# Table of refractive index and Young's modulus, crystals that contain calcium

This table holds calculated refractive index and Young's modulus for 11 crystals that contain calcium. The method was PBEsol, and the program was the unnamed code.

| crystal | long-wavelength refractive index | Young's modulus (GPa) |
|---|---|---|
| CaIn2Te4 (I-4) | 3.0 | 16.2 |
| CaTiO3 (cubic perovskite) | 2.5 | 278.8 |
| Cs4Ca4SbAs2P (I4mm) | 2.5 | 26.5 |
| CaPbO3 (R-3) | 2.2 | 121.4 |
| CaMg2Hg3O6 (C2/m) | 2.2 | 70.8 |
| Ca2MgSe3 (Cc) | 2.1 | 17.0 |
| BaSr3CaO5 (Cm) | 2.0 | 132.6 |
| SrCa2O3 (Immm) | 2.0 | 73.2 |
| Sr4CaO5 (I4/m) | 2.0 | 153.5 |
| Ca5Br8Cl2 (P4/n) | 2.0 | 42.3 |
| CaCl2 (Pnnm) | 1.7 | 31.2 |

No clear trend links the refractive index to the Young's modulus here.